For 7 films that contain sulfur, the band gap, ionisation energy and electron affinity listed here come from calculations with RPBE, carried out in SIESTA 5.4.2. All values refer to crystal structures that were relaxed beforehand with PBE.

```
crystal               crystal structure    film  band gap (eV)  ionisation energy (eV)  electron affinity (eV)
ZnS(11-20)                       P6_3mc   3.8 Å           3.61                   6.236                    2.63
Zn5Se2S3(11-20)                     R3m   3.9 Å           3.35                   6.056                    2.71
Mg2ZnCdS4(11-20)                   P3m1   4.0 Å           3.37                   6.216                    2.85
AlGaS3(100)                        C2/m  15.1 Å           1.65                   6.076                    4.43
Mg3Cd3Te2SeS3(10-10)               P31m   6.5 Å           2.38                   5.700                    3.32
Cd2HgSeS2(11-20)                   P3m1   6.4 Å           1.65                   5.467                    3.82
Cd5Se4S(11-20)                      R3m   4.3 Å           2.25                   5.767                    3.52
```

The ionisation energy spans a range from 5.467 eV for Cd2HgSeS2(11-20) up to 6.236 eV for ZnS(11-20). In most cases, the crystals with the larger band gap are also the ones with the higher ionisation energy. Mg3Cd3Te2SeS3(10-10) and AlGaS3(100) go against the tendency: Mg3Cd3Te2SeS3(10-10) has the larger band gap of the two (2.38 eV against 1.65 eV), while its ionisation energy is lower (5.700 eV against 6.076 eV). Taken as a group, the 4 crystals that contain selenium reach an average ionisation energy of 5.748 eV, whereas the rest average 6.176 eV.